Calculations with PET-OMAD-S in UPET were carried out for 12 crystals that contain aluminium. The table lists the resulting formation energies. The mean atomic mass was not a result of the calculations. It followed from the chemical formula.

```
crystal,structure,formation energy (eV/atom),mean atomic mass (u)
ScAl3N4,Cc,-1.5048,22.74
Al3GaAg4S8,C2,-0.7007,52.41
Al5GaP6,Cm,-0.5355,32.54
AlGa2AsP2,P3m1,-0.4119,50.55
AlGa5As6,P3m1,-0.3266,68.76
Ti2Al5Mo,P4/mmm,-0.3095,40.82
AlIn3P4,R3m,-0.2758,61.92
AlBP2,P-4m2,-0.2586,24.93
LaAl4,I4/mmm,-0.2466,49.37
AlBP2,C2/m,-0.2109,24.93
AlIn4As3N2,R3m,0.0605,73.90
Al2CuGeC,P3m1,0.2558,40.43
```

The data showed no consistent trend between the formation energy and the mean atomic mass. The highest formation energy in the table belonged to Al2CuGeC, at 0.2558 eV/atom, and the lowest to ScAl3N4, at -1.5048 eV/atom.